Outward shift of the neighbours, maximum shift of a host atom and maximum gap near the Fermi level computed for point defects in crystals that contain silver

The table lists outward shift of the neighbours, maximum shift of a host atom and maximum gap near the Fermi level for 14 point defects in crystals that contain silver, calculated with PBEsol in VASP 6.6.1.

<table>
<tr><th>crystal</th><th>crystal structure</th><th>defect</th><th>mean outward shift of neighbours (Å)</th><th>max. shift of a host atom (Å)</th><th>max. gap near the Fermi level (eV)</th></tr>
<tr><td>TlAgGeF6</td><td>F-43m</td><td>Ag-on-Tl antisite, cell of 36 atoms</td><td>-0.13</td><td>0.15</td><td>2.582</td></tr>
<tr><td>Li2AgAuO2</td><td>Fmmm</td><td>Au vacancy, cell of 35 atoms</td><td>0.08</td><td>0.18</td><td>1.537</td></tr>
<tr><td>AgCl</td><td>rock salt</td><td>Cl vacancy, cell of 31 atoms</td><td>-0.72</td><td>0.72</td><td>1.438</td></tr>
<tr><td>TaNbAg2O6</td><td>R-3</td><td>Ta-on-Nb antisite, cell of 40 atoms</td><td>0.00</td><td>0.01</td><td>1.417</td></tr>
<tr><td>MgAg6Cl8</td><td>Fm-3m</td><td>Cl vacancy (6-fold site), cell of 29 atoms</td><td>-0.69</td><td>0.92</td><td>1.322</td></tr>
<tr><td>TaAgO3</td><td>R-3c</td><td>Ag-on-Ta antisite, cell of 40 atoms</td><td>0.09</td><td>0.18</td><td>1.168</td></tr>
<tr><td>AlAgTeSe</td><td>I2_12_12_1</td><td>Ag vacancy, cell of 31 atoms</td><td>-0.21</td><td>0.29</td><td>1.114</td></tr>
<tr><td>Ag2S</td><td>Cmcm</td><td>Ag vacancy (3-fold site), −2.4% biaxial strain in the (001) plane, cell of 23 atoms</td><td>-0.13</td><td>0.71</td><td>0.997</td></tr>
<tr><td>GaCd2AgSe4</td><td>Pmn2_1</td><td>Se vacancy (site 2 of 3), cell of 31 atoms</td><td>-0.59</td><td>1.25</td><td>0.856</td></tr>
<tr><td>GaAgO2</td><td>R-3m</td><td>Ga-on-Ag antisite, cell of 28 atoms</td><td>0.05</td><td>0.05</td><td>0.788</td></tr>
<tr><td>AgBiS2</td><td>R-3m</td><td>Ag vacancy, cell of 27 atoms</td><td>0.16</td><td>0.19</td><td>0.573</td></tr>
<tr><td>Cu5Ag3O4</td><td>Cm</td><td>O vacancy (next to 2 Cu), cell of 23 atoms</td><td>-0.26</td><td>0.47</td><td>0.551</td></tr>
<tr><td>CuAgS</td><td>Cmcm</td><td>Cu vacancy, cell of 23 atoms</td><td>-0.04</td><td>0.30</td><td>0.469</td></tr>
<tr><td>NaAgSe</td><td>P4/nmm</td><td>Ag vacancy, cell of 23 atoms</td><td>0.02</td><td>0.29</td><td>0.353</td></tr>
</table>

Crystals with a larger outward shift of the neighbours mostly have a smaller maximum shift of a host atom. The trend does not hold for the Ag vacancy in AgBiS2 and the Ta-on-Nb antisite in TaNbAg2O6. The Ag vacancy in AgBiS2 has the larger outward shift of the neighbours, 0.16 Å against 0.00 Å, but its maximum shift of a host atom is larger, 0.19 Å against 0.01 Å. Another exception: the Ag vacancy in NaAgSe exceeds the Ag-on-Tl antisite in TlAgGeF6 in outward shift of the neighbours (0.02 Å against -0.13 Å), while its maximum shift of a host atom of 0.29 Å is larger than the 0.15 Å of the Ag-on-Tl antisite in TlAgGeF6. At 1.25 Å, the maximum shift of a host atom of the Se vacancy in GaCd2AgSe4 is the largest maximum shift of a host atom in the table. At 0.01 Å, that of the Ta-on-Nb antisite in TaNbAg2O6 is the smallest maximum shift of a host atom. Mean maximum shift of a host atom: 0.18 Å for the 5 crystals that contain oxygen, 0.54 Å for the rest.